In UPET, with PET-OMAD-S, the density and mean nearest-neighbour distance were calculated for 8 crystals of 5 elements, and the table reports the results. From the formula alone follows the mean atomic mass, which is therefore not a calculated quantity.

```
crystal        structure  density (g/cm³)  mean nearest-neighbour distance (Å)  mean atomic mass (u)
Ti2WMoCN            Imm2             9.11                               2.0353                  66.9
ZrHfTi2Mo2N6          Pm             8.64                               2.1035                  53.4
ZrTiSnPbO6          Imm2             7.00                               2.0240                  56.1
YSc3GaInN6            Cm             5.82                               2.1951                  41.0
AlGaInBiSb4         Aem2             5.63                               2.7389                 113.4
AlGa5In2As6N2         Cm             5.46                               2.2170                  67.7
AlGa3SbAs2P           Pm             4.78                               2.4295                  67.3
CaAlInTe2S2           C2             3.96                               2.4571                  71.6
```

The density ranges from 3.96 g/cm³ for CaAlInTe2S2 to 9.11 g/cm³ for Ti2WMoCN. The density and the mean nearest-neighbour distance tend to move in opposite directions: crystals with a higher density mostly show a smaller mean nearest-neighbour distance.

With a density of 5.63 g/cm³, AlGaInBiSb4 exceeds AlGa3SbAs2P (4.78 g/cm³) in this respect, yet the mean nearest-neighbour distance of AlGaInBiSb4, 2.7389 Å, is larger than that of AlGa3SbAs2P, 2.4295 Å. On average, the density is 8.25 g/cm³ for the 3 crystals that contain titanium and 5.13 g/cm³ for the rest.